This entry collects density of states near the Fermi level and work function of 6 films with (100) faces that contain silicon, each obtained with optB88-vdW in CP2K 2026.2. Before these calculations, all structures had been relaxed with PBE.

| crystal | crystal structure | film | DOS within 0.2 eV of the Fermi level (states/eV per atom) | work function (eV) |
|---|---|---|---|---|
| NiIrSi2(100) | Pmn2_1 | 12.2 Å | 0.3 | 5.126 |
| MoSiGe(100) | I4mm | 8.2 Å | 0.7 | 4.862 |
| TiPtSi2(100) | Pmn2_1 | 6.1 Å | 0.6 | 4.822 |
| WMoSi4(100) | C2/m | 3.9 Å | 1.1 | 4.693 |
| Ti2Si3Ge(100) | C2 | 4.2 Å | 0.6 | 4.517 |
| NbW2Si6(100) | C2/m | 16.0 Å | 0.4 | 4.478 |

Knowing the density of states near the Fermi level of a crystal here says little about its work function.